Listed below are the elastic constant C33, elastic constant C12, Young's modulus and Debye temperature of 19 crystals of four elements, as calculated in UPET 0.3.1 with PET-OMat-S.

```json
[
  {"crystal": "Nb2CrWN2", "structure": "P4mm", "C33 (GPa)": 472.2, "C12 (GPa)": 256, "Young's modulus (GPa)": 360.8, "elastic Debye temperature (K)": 533},
  {"crystal": "Hf2TiMoN4", "structure": "I4/mmm", "C33 (GPa)": 582.6, "C12 (GPa)": 140, "Young's modulus (GPa)": 291.1, "elastic Debye temperature (K)": 484},
  {"crystal": "Zn2Cd4Se3S3", "structure": "P3m1", "C33 (GPa)": 96.6, "C12 (GPa)": 40, "Young's modulus (GPa)": 49.7, "elastic Debye temperature (K)": 220},
  {"crystal": "Ce2Pt3Ru3B4", "structure": "P6/mmm", "C33 (GPa)": 302.5, "C12 (GPa)": 146, "Young's modulus (GPa)": 221.0, "elastic Debye temperature (K)": 365},
  {"crystal": "Ga3In4AsP6", "structure": "R3m", "C33 (GPa)": 130.4, "C12 (GPa)": 38, "Young's modulus (GPa)": 87.7, "elastic Debye temperature (K)": 316},
  {"crystal": "HfVCu2O4", "structure": "P4/mmm", "C33 (GPa)": 320.8, "C12 (GPa)": 118, "Young's modulus (GPa)": 111.9, "elastic Debye temperature (K)": 338},
  {"crystal": "ZrHfTi2N4", "structure": "P4/mmm", "C33 (GPa)": 518.9, "C12 (GPa)": 205, "Young's modulus (GPa)": 351.1, "elastic Debye temperature (K)": 620},
  {"crystal": "Ga2InAs2P", "structure": "I-4m2", "C33 (GPa)": 91.6, "C12 (GPa)": 23, "Young's modulus (GPa)": 85.0, "elastic Debye temperature (K)": 299},
  {"crystal": "TiVMoC2", "structure": "R3m", "C33 (GPa)": 391.1, "C12 (GPa)": 112, "Young's modulus (GPa)": 299.6, "elastic Debye temperature (K)": 630},
  {"crystal": "ZrTiVN3", "structure": "P3m1", "C33 (GPa)": 389.6, "C12 (GPa)": 138, "Young's modulus (GPa)": 323.9, "elastic Debye temperature (K)": 685},
  {"crystal": "HgPb2Te2Se", "structure": "I4/mmm", "C33 (GPa)": 93.7, "C12 (GPa)": 28, "Young's modulus (GPa)": 43.4, "elastic Debye temperature (K)": 151},
  {"crystal": "Al3NiPtIr", "structure": "P4mm", "C33 (GPa)": 214.7, "C12 (GPa)": 142, "Young's modulus (GPa)": 182.8, "elastic Debye temperature (K)": 353},
  {"crystal": "Zn2CdHgS4", "structure": "P3m1", "C33 (GPa)": 110.1, "C12 (GPa)": 44, "Young's modulus (GPa)": 59.8, "elastic Debye temperature (K)": 245},
  {"crystal": "VWSi3Ge", "structure": "P4mm", "C33 (GPa)": 363.8, "C12 (GPa)": 150, "Young's modulus (GPa)": 325.6, "elastic Debye temperature (K)": 570},
  {"crystal": "TiTaNb2Ni8", "structure": "R3m", "C33 (GPa)": 322.0, "C12 (GPa)": 141, "Young's modulus (GPa)": 227.7, "elastic Debye temperature (K)": 430},
  {"crystal": "B7Sb2As2P3", "structure": "R3m", "C33 (GPa)": 309.0, "C12 (GPa)": 56, "Young's modulus (GPa)": 254.7, "elastic Debye temperature (K)": 653},
  {"crystal": "TaNb3Mo2C3", "structure": "P3m1", "C33 (GPa)": 404.2, "C12 (GPa)": 128, "Young's modulus (GPa)": 269.4, "elastic Debye temperature (K)": 464},
  {"crystal": "LaEuV2O8", "structure": "I-4m2", "C33 (GPa)": 250.8, "C12 (GPa)": 30, "Young's modulus (GPa)": 99.0, "elastic Debye temperature (K)": 378},
  {"crystal": "Zn6Te3Se2S", "structure": "P3m1", "C33 (GPa)": 95.2, "C12 (GPa)": 33, "Young's modulus (GPa)": 61.2, "elastic Debye temperature (K)": 240}
]
```

The Debye temperature ranges from 151 K for HgPb2Te2Se to 685 K for ZrTiVN3. As a general tendency, rather than a rule, the crystals with a higher Young's modulus are also those with a higher Debye temperature. The tendency does not hold for Nb2CrWN2 and B7Sb2As2P3. The Young's modulus is 360.8 GPa for Nb2CrWN2 and 254.7 GPa for B7Sb2As2P3, but the Debye temperature of Nb2CrWN2, 533 K, is lower than the 653 K of B7Sb2As2P3.